**Table of formation energy and longitudinal speed of sound for crystals with the antifluorite structure**

This entry holds the formation energy and longitudinal speed of sound of 9 crystals with the antifluorite structure, as calculated with PET-OMAD-S in UPET 0.3.1.

| crystal | formation energy (eV/atom) | longitudinal speed of sound (km/s) |
|---|---|---|
| Li2S | -1.3649 | 6.8 |
| Rb2Te | -0.9841 | 2.5 |
| Ga2Pt | -0.5679 | 3.9 |
| Ga2Pd | -0.4551 | 4.1 |
| Ir2P | -0.4500 | 5.0 |
| In2Pd | -0.4022 | 3.5 |
| Al2Cu | -0.1755 | 6.4 |
| Mg2Pb | -0.1123 | 3.7 |
| Zn2Si | 0.0998 | 4.3 |

Across these crystals, the formation energy does not follow the longitudinal speed of sound in any obvious way. Of all entries, Li2S shows the highest longitudinal speed of sound (6.8 km/s) and Rb2Te the lowest (2.5 km/s).